### Density and volume per atom for a set of crystals of space group I-42m that contain oxygen

Here we list density and volume per atom for 15 crystals of space group I-42m that contain oxygen. The calculations used PET-OMat-S and were run in UPET 0.3.1. Mean atomic mass comes from the chemical formula, not from the calculations.

```
crystal    density (g/cm³)  mean atomic mass (u)  volume per atom (Å³)
RbV2SbO6               5.6                  40.5                  12.0
SrCaRu2O6              5.9                  42.6                  12.1
GeSn3O8                6.8                  46.4                  11.3
ScTi2AgO6              5.2                  34.5                  11.1
LaYSc2O6               5.3                  41.4                  13.0
Li3VO4                 2.6                  17.0                  11.0
Cs3TaO8                4.9                  59.0                  20.0
Li2MnSiO4              3.1                  20.1                  10.8
Zn3BeO4                5.2                  33.6                  10.8
VAu4O4                10.5                 100.3                  15.8
LaScAl2O6              5.3                  33.4                  10.4
Na3VO4                 2.5                  23.0                  15.5
Li3BiO4                4.9                  36.7                  12.5
LaYGa2O6               6.6                  46.3                  11.7
Zr2HfTiO8              6.6                  44.7                  11.2
```

Crystals with a higher mean atomic mass mostly have a higher density as well. There are exceptions. The trend does not hold for Cs3TaO8 and RbV2SbO6. Mean atomic mass: 59.0 u for Cs3TaO8, 40.5 u for RbV2SbO6. Density: 4.9 g/cm³ for Cs3TaO8, 5.6 g/cm³ for RbV2SbO6. So Cs3TaO8 has the higher mean atomic mass, but its density is lower.

The atoms of Cs3TaO8 are heavier than those of RbV2SbO6. Yet Cs3TaO8 is the less dense one. The reason is volume. Each atom in Cs3TaO8 takes up 20.0 Å³, against 12.0 Å³ in RbV2SbO6. The 3 crystals that contain lithium have a mean density of 3.5 g/cm³. The others have a mean of 5.9 g/cm³.